How crystals that contain germanium differ in band gaps

Here are 14 crystals that contain germanium, with their band gaps as calculated with HSEsol using VASP. The structures themselves come from an earlier relaxation with LDA. No calculation was needed for the mean atomic mass, which the formula determines.

| crystal | band gap (eV) | mean atomic mass (u) |
|---|---|---|
| Hf2SiGeO8 (I-4) | 6.4 | 48.8 |
| Zr2SiGeO8 (I-4) | 6.0 | 34.3 |
| TiGeO4 (P2_1) | 5.9 | 30.7 |
| GeO2 (P3_121) | 5.4 | 34.9 |
| GeO2 (P4_2/mnm) | 3.8 | 34.9 |
| LuScTiGeO6 (R3) | 2.9 | 43.6 |
| Sc2TiGeO6 (R3) | 2.7 | 30.6 |
| SiGe4 (C2/m) | 0.9 | 63.7 |
| SiGe3 (R3m) | 0.9 | 61.5 |
| Si3Ge4Sn (P-43m) | 0.8 | 61.7 |
| SiGe2Sn (Cm) | 0.7 | 73.0 |
| GeTe (R3m) | 0.5 | 100.1 |
| Si4Ge3Sn (Pmm2) | 0.5 | 56.1 |
| Si3Ge3Sn2 (P3m1) | 0.2 | 67.4 |

Where the band gap is larger, the mean atomic mass is mostly lower. The tendency has exceptions, among them Hf2SiGeO8 and Sc2TiGeO6. Although the band gap of Hf2SiGeO8 is larger, at 6.4 eV against 2.7 eV, its mean atomic mass is higher: 48.8 u against 30.6 u.

Split the table in two. The 7 crystals that contain oxygen average 4.7 eV in band gap, the remainder 0.6 eV. Hf2SiGeO8 tops the list for band gap with 6.4 eV, while Si3Ge3Sn2 comes last with 0.2 eV.